A look at the Debye temperature, shear modulus and volume per atom of crystals of three elements

What follows is a table of Debye temperature, shear modulus and volume per atom for 8 crystals of three elements, all of it calculated with PET-OMat-S in UPET.

```
crystal           elastic Debye temperature (K)  shear modulus (GPa)  volume per atom (Å³)
Nb7MoN8 (Pmm2)                            693.6                  177                  10.8
Zr3Hf2N5 (Immm)                           532.2                  131                  11.9
W3Si5Ge (Cm)                              528.7                  151                  14.0
GaFe2N3 (Imm2)                            497.7                   63                  10.4
Si5Sn2C3 (Cm)                             428.8                   45                  16.3
Ti4Co3Ni (Im-3m)                          340.6                   38                  13.3
Mn2Co3Pt3 (Pmm2)                          335.2                   81                  13.1
TiNbCu2 (Pmmm)                            315.2                   40                  14.7
```

The shear modulus and the Debye temperature largely move in step: the higher the one, the higher the other, as a rule. Mn2Co3Pt3 and Si5Sn2C3 break the pattern. With 81 GPa, Mn2Co3Pt3 has the higher shear modulus (against 45 GPa for Si5Sn2C3), while its Debye temperature of 335.2 K is lower than the 428.8 K of Si5Sn2C3.